Crystals of space group P4mm: density, Young's modulus, longitudinal speed of sound and formation energy

Below are the density, Young's modulus, longitudinal speed of sound and formation energy of 9 crystals of space group P4mm. All values were calculated with PBE in GPAW 26.7.0.

| crystal | density (g/cm³) | Young's modulus (GPa) | longitudinal speed of sound (km/s) | formation energy (eV/atom) |
|---|---|---|---|---|
| Ba2ZrTiO6 | 5.94 | 213 | 6.5 | -3.16 |
| Ba2TiPbO6 | 6.97 | 165 | 5.3 | -2.36 |
| Sr2TiPbO6 | 6.07 | 115 | 4.9 | -2.36 |
| PbTiO3 | 7.16 | 95 | 4.0 | -2.30 |
| BaCa2AsP | 2.92 | 25 | 3.7 | -1.04 |
| K2Ca2AsP | 2.23 | 28 | 4.1 | -0.83 |
| K2Ca2BiAs | 3.25 | 25 | 3.1 | -0.77 |
| K2Na2PBr | 2.05 | 19 | 3.5 | -0.77 |
| W2Si3Ge | 10.27 | 407 | 6.5 | -0.22 |

As a tendency, the Young's modulus increases with the longitudinal speed of sound, so crystals with a higher longitudinal speed of sound mostly show a higher Young's modulus. An exception is K2Ca2AsP, whose longitudinal speed of sound of 4.1 km/s is higher than that of PbTiO3 (4.0 km/s), while its Young's modulus, 28 GPa, is lower than that of PbTiO3, 95 GPa. On average, the Young's modulus is 24 GPa for the 3 crystals that contain potassium and 170 GPa for the rest.

PBE usually gives volumes slightly larger than measured, and so densities slightly too low.